## Computed values of bulk modulus, shear modulus, maximum zone-centre phonon frequency without LO shift and volume per atom for crystals that contain zinc

Using SevenNet-0 in SevenNet 0.13.0, the bulk modulus, shear modulus, maximum zone-centre phonon frequency without LO shift and volume per atom were calculated for 8 crystals that contain zinc, and these values make up the table below.

```
crystal            bulk modulus (GPa)  shear modulus (GPa)  max. phonon at Γ, no LO shift (cm⁻¹)  volume per atom (Å³)
MgZn4Hg3S8 (Pm)                 56.06                20.23                                327.97                  23.0
Zn2CdHgS4 (P3m1)                56.11                19.73                                297.42                  23.3
Mg3Zn3Cd2O8 (Cm)               110.99                31.72                                573.22                  13.4
ZnFeCo2 (Heusler)              161.85                51.20                                231.05                  11.7
ZnAgPO4 (I-4)                   50.99                17.93                                937.50                  14.3
ZnGa4CdO8 (C2/m)               173.77                61.55                                657.04                  11.3
ZnInNiAs (P3m1)                 82.26                13.18                                257.15                  17.9
MgZnSn2O6 (R3)                 143.00                51.06                                584.81                  11.8
```

Crystals with a higher shear modulus tend to have a higher bulk modulus as well, although this is a general tendency and not a strict rule. An example that breaks the trend is MgZn4Hg3S8, whose shear modulus of 20.23 GPa is higher than the 13.18 GPa of ZnInNiAs, but whose bulk modulus of 56.06 GPa is lower than the 82.26 GPa of ZnInNiAs. The shear modulus ranges from 13.18 GPa for ZnInNiAs, which has the lowest shear modulus, up to 61.55 GPa for ZnGa4CdO8, which has the highest shear modulus.